### Lattice thermal conductivity at 300 K and band gap of crystals that contain gallium

Listed below are the lattice thermal conductivity at 300 K and band gap of 8 crystals that contain gallium. All values were calculated with r2SCAN using the unnamed code.

| crystal | structure | lattice thermal conductivity at 300 K (W/(m K)) | band gap (eV) |
|---|---|---|---|
| Ga5SbAs4 | Imm2 | 23.99 | 0.517 |
| AlGa4Sb5 | R3m | 31.76 | 0.539 |
| GaAlSb2 | Pmn2_1 | 36.25 | 0.784 |
| Ga5InN6 | P3m1 | 92.03 | 1.187 |
| Al3Ga2As5 | I-4m2 | 38.44 | 1.620 |
| AlGa3P4 | Amm2 | 52.01 | 1.872 |
| Al3Ga2P5 | I-4m2 | 41.85 | 1.905 |
| AlGa7N8 | P3m1 | 136.49 | 2.639 |

Where the band gap is larger, the lattice thermal conductivity at 300 K is usually higher too. This does not hold for Al3Ga2P5 and Ga5InN6. The band gap of Al3Ga2P5 is larger, 1.905 eV against 1.187 eV, while its lattice thermal conductivity at 300 K is lower, 41.85 W/(m K) against 92.03 W/(m K).